Please find below the maximum shift of a host atom and defect formation energy of 7 chlorine vacancies, which I calculated with SevenNet-l3i5 in SevenNet 0.13.0.

| crystal | crystal structure | defect | max. shift of a host atom (Å) | defect formation energy (eV) |
|---|---|---|---|---|
| Cs4TiGeCl12 | R-3m | Cl vacancy (next to 1 Ti), cell of 35 atoms | 0.3 | 1.513 |
| CsMgCl3 | P6_3/mmc | Cl vacancy, cell of 29 atoms | 0.3 | 2.492 |
| Na3I2Cl | P-3m1 | Cl vacancy, cell of 23 atoms | 0.2 | 2.831 |
| Na6BrCl5 | C2/m | Cl vacancy (site 1 of 3), cell of 35 atoms | 0.2 | 2.339 |
| K2NaCl3 | P-3m1 | Cl vacancy (next to 3 K and 3 Na), −1.2% biaxial strain in the (0001) plane, cell of 23 atoms | 0.2 | 2.616 |
| CsK3Cl4 | Pm-3m | Cl vacancy (next to 6 K), cell of 31 atoms | 0.2 | 2.657 |
| BaClF | P4/nmm | Cl vacancy, cell of 23 atoms | 0.1 | 3.258 |

- There is a general tendency for the maximum shift of a host atom to be smaller where the defect formation energy is higher.
- An exception can be seen in the Cl vacancy in CsMgCl3, whose defect formation energy (2.492 eV) is higher than that of the Cl vacancy in Na6BrCl5 (2.339 eV), while its maximum shift of a host atom (0.3 Å) is larger than that of the Cl vacancy in Na6BrCl5 (0.2 Å).
- In the table, the Cl vacancy in BaClF has the highest defect formation energy and the Cl vacancy in Cs4TiGeCl12 the lowest defect formation energy, with values of 3.258 eV and 1.513 eV respectively.
- Of the crystals in the table, 3 contain caesium. Their mean defect formation energy is 2.221 eV, while that of the others is 2.761 eV.